# Titanium-doped crystals and their distance to the site's neighbours and change in volume per atom

For 13 titanium-doped crystals, the distance to the site's neighbours and change in volume per atom given below were obtained from PET-OMat-S calculations carried out in UPET 0.3.1.

```
crystal  crystal structure                                                                defect  mean distance to neighbours (Å)  change in volume (%)
ZrMoN2               P-6m2                                            Ti-doped, cell of 36 atoms                           2.2345                -1.143
NbMnO4                Cmmm                                            Ti-doped, cell of 24 atoms                           1.9527                -0.898
NbC                 I4/mmm  Ti-doped, +0.75% biaxial strain in the (001) plane, cell of 32 atoms                           2.2174                -0.293
Hf5Ge3            P6_3/mcm                                            Ti-doped, cell of 32 atoms                           3.2003                -0.536
GaInP2                 R3m                                            Ti-doped, cell of 28 atoms                           2.4042                -1.377
ZrPtGe        half-Heusler                                            Ti-doped, cell of 24 atoms                           2.6056                -1.226
GaAlSb2              I-42d                                            Ti-doped, cell of 40 atoms                           2.7124                 0.417
YAlInN3               P3m1                                            Ti-doped, cell of 54 atoms                           2.2004                 0.554
LaVO4             I4_1/amd                                            Ti-doped, cell of 36 atoms                           1.8329                 0.693
Fe3Re             P6_3/mmc                                            Ti-doped, cell of 24 atoms                           2.5677                 0.110
YCuO2                 R-3m                                            Ti-doped, cell of 28 atoms                           2.0374                -4.223
Nb4O5             P4_2/nmc                                            Ti-doped, cell of 36 atoms                           2.0890                -0.684
Zr3HfO8              I-42m                                            Ti-doped, cell of 24 atoms                           1.8886                -0.709
```

The distance to the site's neighbours shows no systematic dependence on the change in volume per atom for these crystals.